Below you will find 9 crystals of four elements. Their volume per atom and minimum direct gap were calculated with PBEsol, and VASP 6.6.1 was the program used. Unlike the other columns, the mean atomic mass comes from the formula alone, not from the calculations.

```
crystal      structure  volume per atom (Å³)  minimum direct gap (eV)  mean atomic mass (u)
NaLiCu2O2         Immm                 13.34                    1.560                    32
SrZrAl2O6        I-42m                 10.11                    2.818                    33
HfSiGeO6            P1                 15.88                    4.543                    42
ZrHf2SiO8        P-4m2                 10.44                    1.844                    50
ZrTi2Pb3O9      P4/mmm                 12.83                    1.592                    64
Hf3SnPb2O9      P4/mmm                 13.81                    2.088                    81
Cd6TeSe3S2          Pm                 27.95                    0.313                    92
Cd4Pb4SeS7          Cm                 28.29                    1.596                    99
Cs2Sn2I3Cl3      P-4m2                 40.30                    0.234                    99
```

Next, compare mean atomic mass and volume per atom. In this table, a higher mean atomic mass usually goes along with a larger volume per atom. Looking closely, ZrHf2SiO8 and NaLiCu2O2 do not fit the pattern. The mean atomic mass is 50 u for ZrHf2SiO8 and 32 u for NaLiCu2O2, while the volume per atom is 10.44 Å³ for ZrHf2SiO8 and 13.34 Å³ for NaLiCu2O2, so the volume per atom of ZrHf2SiO8 is smaller. The largest volume per atom belongs to Cs2Sn2I3Cl3, at 40.30 Å³. At the other end sits SrZrAl2O6, whose volume per atom of 10.11 Å³ is the smallest in the table.